We calculated the density and mean nearest-neighbour distance of 9 crystals of space group Cm that contain oxygen with r2SCAN. The runs were done in the unnamed plane-wave code. The table shows the results.

```
crystal	density (g/cm³)	mean nearest-neighbour distance (Å)
La3LuO6	7.333	2.305
ScInO3	5.478	2.061
Zr3SnO8	4.908	2.002
ScGaO3	4.809	1.940
Mg2ZrTi3O10	3.873	1.916
ScAlO3	3.707	1.886
ZrTi3O8	3.975	1.873
Sc2GeSnO7	4.449	1.873
Al3InO6	4.597	1.816
```

The density and the mean nearest-neighbour distance tend to rise together. A higher density mostly goes with a larger mean nearest-neighbour distance. The tendency does not hold for Al3InO6 and Mg2ZrTi3O10. The density of Al3InO6 is higher (4.597 g/cm³, against 3.873 g/cm³ for Mg2ZrTi3O10). Its mean nearest-neighbour distance is smaller (1.816 Å, against 1.916 Å). The density ranges from 3.707 g/cm³ for ScAlO3 to 7.333 g/cm³ for La3LuO6. Consider ScAlO3 3.707 g/cm³, ScGaO3 4.809 g/cm³, ScInO3 5.478 g/cm³. One element goes down a group from each crystal to the next. The density rises every time.